### Single layers that contain arsenic: calculated band gap and electron affinity

For 10 single layers that contain arsenic we calculated the band gap and electron affinity with HSE06, using VASP. The results are collected in the table below. Structural relaxation was done separately, with PBE, ahead of the calculations reported here.

```
crystal      band gap (eV)  electron affinity (eV)
AsI3                 2.872                   3.954
AsN                  2.885                   2.852
SbAsN2               2.742                   2.752
As                   1.375                   3.630
As4Se5S              2.695                   3.462
GeAs                 2.087                   3.547
SiAs                 2.395                   3.465
As2S3                3.258                   3.396
BiAs3Te4Se2          0.978                   4.365
As2Se3               2.583                   3.454
```

In most rows, a larger electron affinity is paired with a smaller band gap. Treat this as a tendency, not a rule. AsI3 and SiAs go against this tendency. The electron affinity of AsI3 (3.954 eV) is larger than that of SiAs (3.465 eV), yet its band gap (2.872 eV) is larger than the band gap of SiAs (2.395 eV). The band gap spans a range from 0.978 eV for BiAs3Te4Se2 up to 3.258 eV for As2S3.